Computed distance to the site's neighbours, substitution energy and change in volume per atom of point defects in crystals that contain phosphorus

For 13 point defects in crystals that contain phosphorus we calculated the distance to the site's neighbours, substitution energy and change in volume per atom with MACE-MPA-0 in MACE, and the results are gathered in the table below.

| crystal | crystal structure | defect | mean distance to neighbours (Å) | substitution energy (eV) | change in volume (%) |
|---|---|---|---|---|---|
| Al2Ga3P5 | R3m | Ge-doped, cell of 30 atoms | 2.43 | 1.5 | 1.102 |
| CuSi2P3 | P3m1 | Ge-doped, cell of 24 atoms | 2.34 | −0.3 | 1.369 |
| In5As4P | R3m | Ge-doped, cell of 30 atoms | 2.63 | 0.8 | 0.093 |
| Al2GaIn2P5 | R3m | Si-doped, cell of 30 atoms | 2.43 | 1.2 | 0.541 |
| AlGaIn4As2P4 | C222 | Sn-doped, cell of 24 atoms | 2.76 | 1.1 | 1.609 |
| PtP2 | Pa-3 | Co-doped, cell of 24 atoms | 2.29 | 1.1 | −1.940 |
| InP | zinc blende | Sc-doped, cell of 32 atoms | 2.58 | −1.3 | −0.079 |
| TaNbMo2P4 | Amm2 | W-doped, cell of 24 atoms | 2.46 | 0.4 | −0.029 |
| BaPtP | P2_13 | Rb-doped, cell of 24 atoms | 3.71 | 1.5 | 0.088 |
| Ga3PN2 | P3m1 | Ge-doped, cell of 36 atoms | 1.94 | 0.6 | 0.501 |
| Al4GaSb4P | R3m | Ge-doped, cell of 40 atoms | 2.74 | 0.9 | 1.108 |
| AlGa2In3As3P3 | Cm | Ge-doped, cell of 48 atoms | 2.60 | 1.1 | 0.642 |
| Al2InAsP2 | P3m1 | Si-doped, cell of 54 atoms | 2.47 | 1.4 | −0.017 |

No clear trend links the substitution energy to the distance to the site's neighbours in the data shown here. The 6 crystals that contain aluminium have a mean substitution energy of 1.2 eV, while the others average 0.4 eV.

These energies describe neutral defects, where atoms are exchanged with the pure elements.